# Volume per atom and isotopically pure lattice thermal conductivity at 300 K across crystals of three elements

For 7 crystals of three elements, I ran PET-OMat-S+D3(BJ) calculations in UPET and collected the volume per atom and isotopically pure lattice thermal conductivity at 300 K in the table below. Unlike the other columns, the mean atomic mass comes from the formula, not from the calculations.

```
crystal      structure  mean atomic mass (u)  volume per atom (Å³)  lattice thermal conductivity at 300 K, single isotopes (W/(m K))
TaFeSb    half-Heusler                 119.5                17.057                                                              27.5
Zn3CdS4           Pmm2                  54.6                20.753                                                              14.6
TiCoSb    half-Heusler                  76.2                16.415                                                              27.3
Zn3CdTe4         P-43m                 102.4                29.740                                                               6.9
LaSCl           P4/nmm                  68.8                23.113                                                               3.3
Al2GaN3          I-4m2                  27.6                10.781                                                             126.1
HfSiO4        I4_1/amd                  45.1                10.815                                                              18.5
```

Of all entries, Al2GaN3 has the highest isotopically pure lattice thermal conductivity at 300 K (126.1 W/(m K)), while the isotopically pure lattice thermal conductivity at 300 K of LaSCl is lowest (3.3 W/(m K)). The volume per atom and the isotopically pure lattice thermal conductivity at 300 K tend to move in opposite directions in this table. The trend breaks for TaFeSb and HfSiO4. Although TaFeSb has the larger volume per atom of the two (17.057 Å³ and 10.815 Å³), its isotopically pure lattice thermal conductivity at 300 K is higher, at 27.5 W/(m K) against 18.5 W/(m K).